The following table gives calculated values for 12 crystals that contain scandium: the density of states near the Fermi level, band gap and maximum zone-centre phonon frequency without LO shift, obtained with LDA in GPAW.

```
crystal,DOS within 0.2 eV of the Fermi level (states/eV per atom),band gap (eV),"max. phonon at Γ, no LO shift (cm⁻¹)"
ScN (rock salt),0.0,0.0,313.05
ScB2C2 (P4/mbm),0.2,0.0,1445.04
ScB2 (P6/mmm),0.3,0.0,800.98
ScAl (CsCl type),0.4,0.0,296.30
ScGa3 (Cu3Au type),0.4,0.0,261.28
ScAlPd2 (Heusler),0.5,0.0,277.04
ScGaPd2 (Heusler),0.5,0.0,244.09
ScInPd2 (Heusler),0.5,0.0,219.66
ScPd3 (Cu3Au type),0.7,0.0,223.08
ScGe (rock salt),0.8,0.0,257.71
ScAg (CsCl type),0.9,0.0,172.48
MgSc (CsCl type),1.3,0.0,271.94
```

- There is a general trend in the table. When the density of states near the Fermi level is higher, the maximum zone-centre phonon frequency without LO shift is in most cases lower.
- The trend does not hold for MgSc and ScInPd2. Although MgSc has the higher density of states near the Fermi level, 1.3 states/eV per atom compared with 0.5 states/eV per atom, its maximum zone-centre phonon frequency without LO shift of 271.94 cm⁻¹ is higher than that of ScInPd2, 219.66 cm⁻¹.
- No crystal in the table has a maximum zone-centre phonon frequency without LO shift above that of ScB2C2, which is 1445.04 cm⁻¹, and none has one below that of ScAg, which is 172.48 cm⁻¹.